# Crystals of space group Aem2, formation energy, mean nearest-neighbour distance and band gap

Computed with PBE (GPAW 26.7.0): formation energy, mean nearest-neighbour distance and band gap for 6 crystals of space group Aem2.

\begin{tabular}{lrrr}
\hline
crystal & formation energy (eV/atom) & mean nearest-neighbour distance (Å) & band gap (eV) \\
\hline
AlGaAg2S4 & -0.580 & 2.3255 & 0.36 \\
AlGa & 0.076 & 2.5471 & 0.00 \\
GaCuSeS & -0.497 & 2.3417 & 0.00 \\
In2CuAgSe4 & -0.404 & 2.5043 & 0.00 \\
ZnGa2S4 & -0.726 & 2.3098 & 1.85 \\
ScAl2InN4 & -0.994 & 1.9670 & 2.24 \\
\hline
\end{tabular}

Similar mean nearest-neighbour distance does not mean similar band gap: AlGaAg2S4 and ZnGa2S4 have 2.3255 Å and 2.3098 Å, but 0.36 eV and 1.85 eV. Crystals with a larger mean nearest-neighbour distance mostly have a smaller band gap.

Expect band gaps from PBE to be somewhat smaller than experiment.